For 18 crystals that contain silver, the table gives the density and volume per atom as calculated with PBE in the unnamed code. Mean atomic masses come straight from the formula, not from the calculations.

| crystal | structure | density (g/cm³) | volume per atom (Å³) | mean atomic mass (u) |
|---|---|---|---|---|
| BaBe4Ag | F-43m | 4.8 | 16.1 | 47 |
| Ag3WS4 | Pm-3m | 7.5 | 17.7 | 79 |
| AgW2 | R-3m | 14.8 | 17.8 | 159 |
| Ta2Ag | R-3m | 14.3 | 18.2 | 157 |
| LuAg3P4 | P-3m1 | 7.0 | 18.6 | 78 |
| AgCl | Imm2 | 5.4 | 22.1 | 72 |
| Zr4Ag | Immm | 6.4 | 24.7 | 95 |
| InAg9Te8Se2 | P1 | 7.4 | 25.5 | 113 |
| AgPbCl4 | P4/mmm | 4.8 | 26.2 | 76 |
| AgCl | wurtzite | 4.3 | 27.8 | 72 |
| Rb2InAgCl6 | Fm-3m | 3.4 | 29.4 | 61 |
| GaAg3S2 | P6/mmm | 3.9 | 32.5 | 76 |
| RbAgBr2 | P4/mmm | 4.3 | 33.7 | 88 |
| K2In2Ag3 | P-6m2 | 4.1 | 36.5 | 90 |
| AgI3 | P6_3/mmc | 5.4 | 37.4 | 122 |
| SrAgI3 | P4/mmm | 4.7 | 40.9 | 115 |
| KAg | WC type | 2.9 | 42.8 | 73 |
| CsAg | zinc blende | 2.5 | 79.6 | 120 |

Of all the crystals listed, AgW2 has the highest density (14.8 g/cm³) and CsAg the lowest (2.5 g/cm³). A larger volume per atom mostly goes with a lower density in this table. Against this tendency, InAg9Te8Se2 has a larger volume per atom than BaBe4Ag (25.5 Å³ against 16.1 Å³) and still a higher density (7.4 g/cm³ against 4.8 g/cm³). For InAg9Te8Se2, the volume per atom is larger than for BaBe4Ag, yet the density is higher. This comes from the heavier atoms of InAg9Te8Se2, which average 113 u against 47 u. With density equal to mean atomic mass over volume per atom, the mass wins.